Table of density and lattice parameter a for crystals of space group P2 that contain silicon

7 crystals of space group P2 that contain silicon. Columns: density and lattice parameter a. Values calculated with r2SCAN, run in GPAW. Mean atomic mass: taken from the formula, not computed.

```
crystal,density (g/cm³),a (Å),mean atomic mass (u)
ZrTiTa4Si12,7.52,4.801,66.66
TiNbWSi6,6.51,4.714,54.79
HfTiMoSi6,6.26,4.756,54.54
ZrMoSi4,5.57,4.819,49.92
ZrTiNb4Si12,5.28,4.812,47.10
ZrVSi4,4.81,4.794,42.42
ZrTiV4Si12,4.64,4.652,37.77
```

Lattice parameter a and density show no consistent trend here. The largest lattice parameter a belongs to ZrMoSi4 (4.819 Å) and the smallest to ZrTiV4Si12 (4.652 Å).